Crystals of three elements: formation energy, density and mean nearest-neighbour distance

The table lists formation energy, density and mean nearest-neighbour distance for 9 crystals of three elements, calculated with HSE06 in the unnamed plane-wave code.

| crystal | structure | formation energy (eV/atom) | density (g/cm³) | mean nearest-neighbour distance (Å) |
|---|---|---|---|---|
| AgBF4 | Cmcm | -2.48 | 3.754 | 1.5897 |
| KNbO3 | P4mm | -2.59 | 4.610 | 2.0762 |
| La3ScO | Pm-3m | -1.15 | 5.878 | 2.7771 |
| ZrV3C4 | Pm-3m | -0.47 | 6.208 | 2.1375 |
| NiCu4Sn | C2 | -0.02 | 9.038 | 2.5764 |
| Lu2NiO4 | I4/mmm | -2.75 | 9.697 | 2.0006 |
| NbRuMo2 | P4/mmm | 0.05 | 10.397 | 2.7152 |
| InAu6Bi5 | R32 | -0.06 | 12.909 | 2.8642 |
| Ta2WMo | Heusler | -0.15 | 16.047 | 2.7834 |

In mean nearest-neighbour distance, the table spans from AgBF4, at 1.5897 Å, up to InAu6Bi5, at 2.8642 Å. On the whole, mean nearest-neighbour distance and density rise together in this table: where the mean nearest-neighbour distance is larger, the density is mostly higher too. A departure from this pattern is seen for La3ScO and Lu2NiO4. Their mean nearest-neighbour distances are 2.7771 Å and 2.0006 Å, so La3ScO has the larger mean nearest-neighbour distance, but the densities are 5.878 g/cm³ and 9.697 g/cm³, so the density of La3ScO is lower. With mean nearest-neighbour distances of 2.7771 Å and 2.7834 Å, La3ScO and Ta2WMo are almost alike in this respect, but the density is 5.878 g/cm³ for La3ScO and 16.047 g/cm³ for Ta2WMo.